Band gaps across crystals of space group Amm2

We calculated the band gaps of 11 crystals of space group Amm2 with HSE06, using VASP 6.6.1, and collected the results in the table below. The structures come from an earlier relaxation with PBEsol. No calculation was needed for the mean atomic mass. It is fixed by each formula.

| crystal | mean atomic mass (u) | band gap (eV) |
|---|---|---|
| CaTiO3 | 27.19 | 3.8 |
| KLaTi2O6 | 36.97 | 3.3 |
| Pb10Te3Se3S4 | 141.00 | 0.6 |
| ZrHfTi2O8 | 41.12 | 4.0 |
| KYHf2O6 | 58.10 | 5.7 |
| HfTiPb2O6 | 73.68 | 3.8 |
| Ba2TiPbO6 | 62.57 | 1.7 |
| BaSrHf2O6 | 67.79 | 5.2 |
| Sr2HfTiO6 | 49.76 | 4.1 |
| ZrHf2Pb3O9 | 80.92 | 3.7 |
| CaZrTiPbO6 | 48.24 | 4.0 |

There is no obvious link between the mean atomic mass and the band gap here. KYHf2O6 has the largest band gap in the table, at 5.7 eV. Pb10Te3Se3S4 has the smallest band gap, at 0.6 eV. The mean band gap is 4.4 eV among the 6 crystals that contain hafnium and 2.7 eV among the others.